**Crystals of four elements: densities of states near the Fermi level**

Below are 8 crystals of four elements with their densities of states near the Fermi level. The values come from calculations with LDA, run in SIESTA. The geometries used here were relaxed with another method, PBE. The column for mean atomic mass follows directly from each formula.

| crystal | DOS within 0.2 eV of the Fermi level (states/eV per atom) | mean atomic mass (u) |
|---|---|---|
| TaNbCN (Cm) | 0.52 | 74.97 |
| TaWMoP3 (Cm) | 0.50 | 92.28 |
| Ti2TaNbN4 (P2/m) | 0.44 | 53.20 |
| TaW2MoP4 (Pmm2) | 0.40 | 96.06 |
| Co2Pd2Si3Ge (Pm) | 0.38 | 60.95 |
| Zn3Pt3SnSb (Pmm2) | 0.30 | 127.73 |
| NbPb2BiO6 (P4/mmm) | 0.18 | 81.23 |
| AlInB2P4 (R3m) | 0.08 | 35.91 |

No clear tendency connects the mean atomic mass with the density of states near the Fermi level in these crystals. Split the table into the 4 crystals that contain tantalum and the rest. The mean density of states near the Fermi level is 0.47 states/eV per atom for the first group and 0.23 states/eV per atom for the second.